Using VASP, we computed the ionisation energy, electron affinity and band gap of 12 single layers that contain chlorine at the r2SCAN level. The results are listed in the table. Structural relaxation had been carried out separately with PBE before the properties were computed.

| crystal | ionisation energy (eV) | electron affinity (eV) | band gap (eV) |
|---|---|---|---|
| CrCl3 | 7.65 | 4.999 | 2.65 |
| HgSnCl4 | 7.09 | 4.967 | 2.12 |
| LiScCl4 | 8.27 | 4.684 | 3.58 |
| LiInCl4 | 8.43 | 4.388 | 4.04 |
| LiGaCl4 | 8.23 | 4.357 | 3.87 |
| Hg2Br3Cl | 7.65 | 4.343 | 3.30 |
| PbCl2 | 7.68 | 4.182 | 3.50 |
| PbBrCl | 7.48 | 4.168 | 3.31 |
| CaCdCl4 | 8.45 | 3.744 | 4.71 |
| MgCdCl4 | 8.35 | 3.498 | 4.85 |
| MgZnCl4 | 8.34 | 3.128 | 5.21 |
| LiAlCl4 | 8.00 | 2.630 | 5.37 |

With an electron affinity of 4.999 eV, CrCl3 stands at the upper end of the range, while LiAlCl4, at 2.630 eV, marks the lower end. In general, the electron affinity decreases as the band gap increases, so that a larger band gap mostly goes with a smaller electron affinity. For LiInCl4 and PbBrCl the trend is reversed: LiInCl4 has the larger band gap of the two (4.04 eV against 3.31 eV), while its electron affinity is larger (4.388 eV against 4.168 eV).